Minimum direct gaps of crystals that contain titanium

Calculated minimum direct gaps for 12 crystals that contain titanium. Method: B3LYP. Code: VASP. Geometry came from an earlier relaxation with PBE, not with the method used here. Mean atomic mass is not a calculated result. It follows from the formula.

| crystal | structure | mean atomic mass (u) | minimum direct gap (eV) |
|---|---|---|---|
| Ba2ZrTiO6 | P4/mmm | 51 | 4.07 |
| ZrTi3O8 | Cmmm | 30 | 3.78 |
| Ba3TiO5 | I4/mcm | 60 | 4.49 |
| TiO2 | Pbcn | 27 | 4.34 |
| Zr2HfTiO8 | Immm | 45 | 4.44 |
| TiSnPb2O6 | P4mm | 68 | 3.65 |
| ZrTiS4 | P4/nbm | 45 | 1.60 |
| BaTiO3 | P4mm | 47 | 4.06 |
| SrTiO3 | cubic perovskite | 37 | 3.91 |
| HfTiSi2C4 | P3m1 | 41 | 2.36 |
| BaTiO3 | R3m | 47 | 4.82 |
| Sr2ZrTiO6 | P4mm | 41 | 4.41 |

Minimum direct gap shows no clear dependence on mean atomic mass in these rows. Minimum direct gap runs from 1.60 eV for ZrTiS4 up to 4.82 eV for BaTiO3 (R3m).